Calculated shear modulus, elastic constant C33 and maximum zone-centre phonon frequency without LO shift for crystals of three elements

The shear modulus, elastic constant C33 and maximum zone-centre phonon frequency without LO shift of 10 crystals of three elements were calculated with LDA in GPAW 26.7.0 and are gathered in the table that follows.

| crystal | structure | shear modulus (GPa) | C33 (GPa) | max. phonon at Γ, no LO shift (cm⁻¹) |
|---|---|---|---|---|
| InAsO4 | I4_1/a | 57.43 | 196.2 | 799 |
| LuBSe3 | R-3c | 25.80 | 67.3 | 740 |
| InBP2 | P-4m2 | 57.72 | 211.0 | 644 |
| CaMoS4 | I4_1/a | 13.99 | 61.5 | 487 |
| TiSiSe | P4/nmm | 98.23 | 203.9 | 409 |
| Al2CuRh | P4/mmm | 74.76 | 218.0 | 378 |
| WMoSe4 | P-6m2 | 42.36 | 54.9 | 356 |
| KAuCl4 | I4/mcm | 2.86 | 29.9 | 352 |
| MgHg2Te3 | P3m1 | 13.45 | 67.2 | 255 |
| Ga2NiRu | P4/mmm | 87.23 | 339.9 | 251 |

Across these crystals, knowing the maximum zone-centre phonon frequency without LO shift says little about the shear modulus.